### A table of minimum direct gaps for crystals that contain aluminium

I calculated the minimum direct gaps of 8 crystals that contain aluminium with LDA. The program used was Quantum ESPRESSO 7.5. The results are collected in the table. The mean atomic mass follows from the formula alone. No calculation was needed for it.

```
crystal,minimum direct gap (eV),mean atomic mass (u)
AlB5N6 (R3),5.4,13.76
YAl5N6 (R3),3.5,25.65
Al3BP4 (R3m),1.2,26.96
YScAl2N4 (P2/m),0.6,30.48
ZnAlGaO4 (R3m),2.1,32.30
ScAlIn2N4 (Cmmm),1.2,44.70
Ga3AlAs4 (Cm),0.6,66.98
Al2Ga2InAs5 (R3m),0.2,68.28
```

- Most crystals with a higher mean atomic mass show a smaller minimum direct gap. This does not have to hold for every pair.
- One exception can be seen when ScAlIn2N4 is compared with YScAl2N4. ScAlIn2N4 has the higher mean atomic mass, 44.70 u against 30.48 u. But its minimum direct gap is larger, 1.2 eV against 0.6 eV.
- I split the table into two groups. The 4 crystals that contain nitrogen have a mean minimum direct gap of 2.7 eV. For the rest, the mean is 1.0 eV.
- Among these crystals, the minimum direct gap is largest for AlB5N6, with 5.4 eV. It is smallest for Al2Ga2InAs5, with 0.2 eV.